The table lists density of states near the Fermi level, mean nearest-neighbour distance, layer spacing and interlayer binding energy for 6 sheets that contain niobium, calculated with PBE+D3(BJ) in GPAW.

| crystal | form | DOS within 0.2 eV of the Fermi level (states/eV per atom) | mean nearest-neighbour distance (Å) | layer spacing (Å) | binding energy of the two layers (J/m²) |
|---|---|---|---|---|---|
| NbSO | turned 180°, O over Nb | 1.2 | 2.2141 | 5.4613 | 0.4616 |
| NbBrN | parallel, Br over N | 1.2 | 2.2764 | 5.8761 | 0.4075 |
| NbS2 | parallel, S over S | 0.8 | 2.4660 | 6.3556 | 0.3829 |
| NbSeS | parallel, Se over a hollow | 0.9 | 2.5075 | 6.0650 | 0.5664 |
| NbSe2 | turned 180°, Se over a hollow | 0.9 | 2.5924 | 6.1291 | 0.6119 |
| NbTeSe | parallel, Se over a hollow | 1.0 | 2.6578 | 6.5101 | 0.6133 |

Interlayer binding energy is highest for NbTeSe (0.6133 J/m²) and lowest for NbS2 (0.3829 J/m²). A larger mean nearest-neighbour distance generally goes with a higher interlayer binding energy here, though not in every case. One exception: the mean nearest-neighbour distance of NbS2 is larger than that of NbSO, 2.4660 Å against 2.2141 Å, yet its interlayer binding energy, 0.3829 J/m², is lower than 0.4616 J/m². The 3 crystals that contain selenium have a mean interlayer binding energy of 0.5972 J/m², the rest 0.4173 J/m².